The mean nearest-neighbour distance, surface energy and minimum direct gap of films that contain tellurium

The table below lists the mean nearest-neighbour distance, surface energy and minimum direct gap of 12 films that contain tellurium. All values were calculated with PBEsol using VASP.

| crystal | crystal structure | film | mean nearest-neighbour distance (Å) | surface energy (J/m²) | minimum direct gap (eV) |
|---|---|---|---|---|---|
| HgPb3Te3Se(010) | Amm2 | 18.2 Å | 2.87 | 0.36 | 0.621 |
| Pb5TeSe4(11-20) | R-3m | 8.7 Å | 2.88 | 0.35 | 0.971 |
| NaInTe2(101) | I4/mcm | 10.8 Å | 2.89 | 0.42 | 1.105 |
| CdSiTeC(11-20) | R3m | 5.8 Å | 2.06 | 0.55 | 0.724 |
| Bi3SbTe3Se3(010) | Cm | 8.5 Å | 2.74 | 0.42 | 0.918 |
| Pb5Te4Se(11-20) | R-3m | 4.5 Å | 2.96 | 0.26 | 1.149 |
| In2TeS(100) | Pmn2_1 | 4.2 Å | 2.66 | 0.15 | 1.158 |
| MgZnCd3Te5(11-20) | R3m | 9.0 Å | 2.71 | 0.28 | 1.665 |
| MgCd2Te2Se(010) | Cm | 11.2 Å | 2.65 | 0.32 | 1.656 |
| MgTe(110) | rock salt | 16.7 Å | 2.85 | 0.57 | 0.482 |
| BeCd4Te3Se2(010) | Cm | 6.5 Å | 2.52 | 0.32 | 1.648 |
| GeSn2Te2Se(11-20) | P3m1 | 6.4 Å | 2.72 | 0.42 | 0.559 |

In general, a larger minimum direct gap is accompanied by a lower surface energy, although the relation is not strict. Comparison of MgCd2Te2Se(010) with Pb5Te4Se(11-20) shows a departure from this pattern. The minimum direct gap of MgCd2Te2Se(010) is larger (1.656 eV compared with 1.149 eV), whereas its surface energy is higher (0.32 J/m² compared with 0.26 J/m²). A similar exception is presented by NaInTe2(101) relative to HgPb3Te3Se(010). The minimum direct gap of NaInTe2(101) is larger (1.105 eV against 0.621 eV), while its surface energy is higher, with 0.42 J/m² compared with 0.36 J/m². The values of the surface energy extend from 0.15 J/m², obtained for In2TeS(100), up to 0.57 J/m², obtained for MgTe(110).